Crystals that contain indium: calculated volume per atom, Young's modulus and formation energy

Using SevenNet with SevenNet-l3i5, the volume per atom, Young's modulus and formation energy were calculated for 7 crystals that contain indium, and the table below presents them side by side.

| crystal | volume per atom (Å³) | Young's modulus (GPa) | formation energy (eV/atom) |
|---|---|---|---|
| AlGaInN3 (P2_1) | 12.590 | 206 | −0.6182 |
| MgAlInO4 (R3m) | 11.540 | 162 | −2.4018 |
| AlGaIn3P3N2 (Cm) | 18.983 | 83 | −0.2090 |
| In8As3P5 (Pm) | 27.645 | 72 | −0.2298 |
| GaIn4As5 (R3m) | 28.503 | 58 | −0.2426 |
| InCoAu2Bi (P3m1) | 22.884 | 24 | 0.1693 |
| MgGaIn2 (I-4m2) | 23.482 | 6 | −0.0177 |

- Of all the crystals in the table, InCoAu2Bi has the highest formation energy, at 0.1693 eV/atom, whereas MgAlInO4 has the lowest formation energy, at −2.4018 eV/atom.
- Crystals with a higher formation energy tend to have a lower Young's modulus, although this is a tendency rather than a strict rule.
- A counterexample is provided by AlGaIn3P3N2, whose formation energy of −0.2090 eV/atom is higher than the −0.2426 eV/atom of GaIn4As5, while its Young's modulus (83 GPa) is nevertheless higher than the 58 GPa of GaIn4As5.
- The 3 crystals that contain aluminium have a mean formation energy of −1.0763 eV/atom, compared with −0.0802 eV/atom for the remaining ones.